For 6 crystals that contain calcium, the band gap and effective hole mass were calculated with PBE using CP2K, and the results are collected below. The structures had been relaxed with PBEsol before these calculations. The mean atomic mass is taken from the formulas. It is not an output of the calculations.

| crystal | structure | band gap (eV) | mean atomic mass (u) | hole mass (mₑ) |
|---|---|---|---|---|
| SrCaMg4Bi4 | P2/m | 0.6 | 106.1 | 0.1 |
| CaGaTlN2 | Cm | 0.6 | 68.4 | 0.4 |
| CaScTlN2 | R3m | 1.8 | 63.5 | 1.9 |
| CaTa2O6 | P4_2/mnm | 2.7 | 55.3 | 2.4 |
| Ca6TiO8 | Fm-3m | 3.5 | 27.8 | 1.2 |
| Ca5Br8Cl2 | P4/n | 4.5 | 60.7 | 2.6 |

A larger effective hole mass mostly goes with a larger band gap, though not in every case. CaScTlN2 runs against this trend: its effective hole mass is larger than that of Ca6TiO8 (1.9 mₑ against 1.2 mₑ), yet its band gap is smaller (1.8 eV against 3.5 eV). PBE tends to give band gaps below the measured values.